### Elastic constant C11 and shear modulus of crystals that contain silicon

This table brings together 12 crystals that contain silicon and their elastic constant C11 and shear modulus. The numbers come from SevenNet-0 calculations run in SevenNet 0.13.0.

```
crystal	structure	C11 (GPa)	shear modulus (GPa)
CoCuW8Si2	P422	398.2	64.02
TaSi3C4	P3m1	329.7	93.34
ZrNbSi2O8	I-4m2	318.4	75.89
WSiC2	P6_3mc	314.6	54.05
HfSiC2	P6_3mc	313.2	68.30
ZnSiO3	R32	306.0	67.40
Ti2TaSi2	P4/mbm	275.6	72.39
Co2IrSi6	I4/mmm	174.4	21.87
Si3SnC4	R3m	132.9	16.83
Si3Ge2Sn	P3m1	94.7	23.91
Si3Ge5Sn2	P3m1	78.1	15.79
Ca2Hg3Si	R-3m	55.5	9.30
```

If you sort the crystals by elastic constant C11, the shear modulus generally climbs along with it, if not at every single step. CoCuW8Si2 goes against this: its elastic constant C11 is higher than that of Ti2TaSi2 (398.2 GPa against 275.6 GPa), yet its shear modulus is lower (64.02 GPa against 72.39 GPa).